## Results for crystals that contain rubidium: Debye temperature, longitudinal speed of sound and formation energy

The table below lists the Debye temperature, longitudinal speed of sound and formation energy of 19 crystals that contain rubidium, calculated with PET-OMAD-S in UPET.

```
crystal        structure  elastic Debye temperature (K)  longitudinal speed of sound (km/s)  formation energy (eV/atom)
RbAg2I3             Cmcm                            109                               1.956                      -0.744
RbLi3I4            Pm-3m                            158                               2.811                      -1.253
RbLaS2              R-3m                            226                               3.753                      -1.786
Cs3RbI4            Pm-3m                             90                               1.963                      -1.646
RbKTe       half-Heusler                            133                               2.615                      -0.986
Cs3RbPd2C4            Cm                            180                               3.267                       0.059
Rb6TeSe2            Immm                            127                               2.568                      -1.026
CsRb2Cl3           P-3m1                            177                               2.986                      -1.952
RbSb2        cubic Laves                            183                               3.193                      -0.311
RbAg3Br4           Pm-3m                            146                               2.889                      -0.588
RbMgBi            P4/nmm                            150                               2.551                      -0.492
RbZn4As3          P4/mmm                            214                               3.315                      -0.268
CsRbAg4I6           Amm2                             98                               1.818                      -0.762
Rb2Te       antifluorite                            121                               2.477                      -0.984
RbBr           rock salt                            136                               2.505                      -1.844
RbCdSb            P4/nmm                            151                               2.579                      -0.386
Rb3NaBr4           Pm-3m                            152                               2.777                      -1.753
CsRbH2            P4/mmm                            171                               2.726                      -0.183
Rb4I3Br            Pm-3m                            112                               2.207                      -1.654
```

For the crystals listed, the formation energy gives no reliable indication of the Debye temperature. The 4 crystals that contain bromine have a mean formation energy of -1.460 eV/atom, compared with -0.848 eV/atom for the remaining ones.